We calculated bulk modulus, mean nearest-neighbour distance, formation energy and maximum zone-centre phonon frequency without LO shift for 6 crystals that contain molybdenum. The runs used PBEsol in Quantum ESPRESSO. Results are in the table.

```
crystal	bulk modulus (GPa)	mean nearest-neighbour distance (Å)	formation energy (eV/atom)	max. phonon at Γ, no LO shift (cm⁻¹)
TiMo (CsCl type)	186	2.71	-0.04	248.27
NiMo (P4/mmm)	262	2.60	0.00	248.47
Al2NiMo (Heusler)	168	2.59	-0.20	327.61
AlMo3 (Pm-3n)	240	2.53	-0.24	354.71
GaMo3 (Pm-3n)	249	2.53	-0.20	291.18
VMo2N3 (R32)	376	2.11	-0.86	611.08
```

- The mean nearest-neighbour distance ranges from 2.11 Å for VMo2N3 to 2.71 Å for TiMo.
- Crystals with a higher maximum zone-centre phonon frequency without LO shift mostly have a smaller mean nearest-neighbour distance.
- The trend fails for Al2NiMo and GaMo3. Of the two, Al2NiMo has the higher maximum zone-centre phonon frequency without LO shift, at 327.61 cm⁻¹ against 291.18 cm⁻¹. Yet its mean nearest-neighbour distance of 2.59 Å is larger than the 2.53 Å of GaMo3.